Calculated density and lattice parameter a of crystals of space group P4mm that contain oxygen

The following values of density and lattice parameter a were obtained from optB86b-vdW+U calculations in VASP 6.6.1 for 8 crystals of space group P4mm that contain oxygen. Unlike the other columns, the mean atomic mass is not calculated but taken from the formula.

```
crystal	density (g/cm³)	mean atomic mass (u)	a (Å)
ZnSnO2	5.32	54.0	3.84
CdSnO2	6.39	65.8	3.96
GaCuO2	5.45	41.3	3.94
MgSnO2	4.12	43.8	3.86
LiGaO2	3.44	27.2	3.78
GaHgO2	8.50	75.6	3.78
GaInO2	5.64	54.1	3.71
CuSnO2	5.75	53.6	3.83
```

Crystals with a higher density tend to have a higher mean atomic mass as well. The tendency does not hold for every pair. For GaCuO2, the density is higher than for ZnSnO2 (5.45 g/cm³ and 5.32 g/cm³), but the mean atomic mass is lower (41.3 u and 54.0 u). The density ranges from 3.44 g/cm³ for LiGaO2 to 8.50 g/cm³ for GaHgO2.